This table contains 16 point defects in crystals that contain tin with their maximum shift of a host atom and defect formation energy, calculated with PBEsol in VASP.

| crystal | crystal structure | defect | max. shift of a host atom (Å) | defect formation energy (eV) |
|---|---|---|---|---|
| Si7Ge8Sn | Pm | Ge vacancy (site 5 of 8), cell of 31 atoms | 2.07 | 2.32 |
| SnPbSeS | R3m | S-on-Sn antisite, cell of 28 atoms | 0.72 | 2.04 |
| Ba2NbSnO6 | P4/mmm | O vacancy (next to 1 Nb and 1 Sn), cell of 29 atoms | 0.53 | 4.72 |
| Si4SnC5 | R3m | Si vacancy (site 1 of 4), cell of 39 atoms | 0.37 | 7.40 |
| Si2GeSn3N8 | Pm | Si-on-Sn antisite (site 1 of 3), cell of 28 atoms | 0.32 | -3.16 |
| InCuSn2P4 | I-4 | Sn vacancy (site 1 of 2), cell of 31 atoms | 0.29 | 3.56 |
| Li7Sn2 | Cmmm | Sn-on-Li antisite (site 1 of 6), cell of 36 atoms | 0.24 | 2.70 |
| Cs2SnBr6 | Fm-3m | Br vacancy, cell of 35 atoms | 0.20 | 1.59 |
| GeSn | P3m1 | Sn-on-Ge antisite (site 1 of 3), cell of 24 atoms | 0.19 | -0.07 |
| Ge7Sn3 | R3m | Ge-on-Sn antisite (site 1 of 3), cell of 30 atoms | 0.18 | -0.37 |
| Si8GeSn3 | Cm | Ge-on-Sn antisite (site 2 of 3), cell of 36 atoms | 0.15 | -0.32 |
| GeSn4Te4Se | R3m | Ge-on-Sn antisite (site 4 of 4), cell of 30 atoms | 0.12 | 0.46 |
| SnPb2S3 | P-3m1 | S vacancy (next to 6 Pb), cell of 23 atoms | 0.11 | 2.02 |
| Co3Sn2S2 | R-3m | Co-on-Sn antisite (6-fold site), cell of 28 atoms | 0.10 | 2.67 |
| SiGeSnN4 | Pm | N vacancy (site 4 of 8), cell of 27 atoms | 0.10 | 4.94 |
| ZnAg6Sn | Pmm2 | Sn-on-Zn antisite, cell of 32 atoms | 0.07 | -0.20 |

The highest defect formation energy in the table is that of the Si vacancy in Si4SnC5 (7.40 eV), the lowest that of the Si-on-Sn antisite in Si2GeSn3N8 (-3.16 eV). The values of defect formation energy give no clear indication of maximum shift of a host atom here. All defects are neutral, and defect energies are given relative to the pure elements as the source and sink of atoms.